Below are calculated values of the elastic constant C44 and elastic constant C11 for 10 crystals of four elements. The method throughout was PET-MAD-S 1.6, run in UPET.

\begin{tabular}{lrrr}
\hline
crystal & structure & C44 (GPa) & C11 (GPa) \\
\hline
Li2AlInTe4 & I-4 & 19 & 36 \\
K2MgCl2F2 & I4/mmm & 8 & 47 \\
NaInGeF6 & F-43m & 11 & 59 \\
Ba2Ag2SeC & P-6m2 & 17 & 73 \\
In4Sb2PN & R3m & 19 & 74 \\
Ag3Bi2PSe6 & P-3m1 & 21 & 99 \\
AlCuSeS & R3m & 20 & 132 \\
LaYCF & R-3m & 50 & 152 \\
YSc2AlN4 & R3m & 138 & 373 \\
ZrHf2TiN4 & I-4m2 & 96 & 520 \\
\hline
\end{tabular}

On the whole, crystals with a higher elastic constant C11 also have a higher elastic constant C44. The tendency is not without exceptions. It does not hold for NaInGeF6 against Li2AlInTe4: elastic constant C11 59 GPa against 36 GPa, but elastic constant C44 11 GPa against 19 GPa, so the elastic constant C44 of NaInGeF6 is lower. Of the crystals listed, 3 contain nitrogen. Their mean elastic constant C11 is 322 GPa, whilst the others come to 85 GPa. Of the crystals listed, ZrHf2TiN4 has the highest elastic constant C11, at 520 GPa, whilst Li2AlInTe4 has the lowest, at 36 GPa.